Computed density, degree of spin polarisation near the Fermi level and maximum atomic spin moment across crystals of space group P4/mmm

The following values of density, degree of spin polarisation near the Fermi level and maximum atomic spin moment were calculated for 6 crystals of space group P4/mmm with r2SCAN, using VASP 6.6.1.

| crystal | density (g/cm³) | degree of spin polarisation (%) | max. spin moment of an atom (μB) |
|---|---|---|---|
| CrSO6 | 3.5 | 2 | 1.34 |
| Al4CoPtRh2 | 9.0 | 34 | 0.94 |
| HfCrN2 | 10.2 | 38 | 3.02 |
| MnFe2PdPt2 | 12.9 | 54 | 4.00 |
| MnFe2NiPt2 | 12.7 | 61 | 3.99 |
| CaFeO2 | 4.5 | 64 | 3.39 |

The highest density in the table belongs to MnFe2PdPt2, at 12.9 g/cm³. The lowest density belongs to CrSO6, at 3.5 g/cm³. Crystals with a larger maximum atomic spin moment tend to have a higher density. CrSO6 and Al4CoPtRh2 run against this tendency: CrSO6 has the larger maximum atomic spin moment (1.34 μB against 0.94 μB), yet its density is lower (3.5 g/cm³ against 9.0 g/cm³). Crystals that contain platinum, 3 in number, average a density of 11.5 g/cm³. The rest average 6.1 g/cm³. The results do not indicate which of these crystals can actually be made. Some of them have so far only been proposed on paper.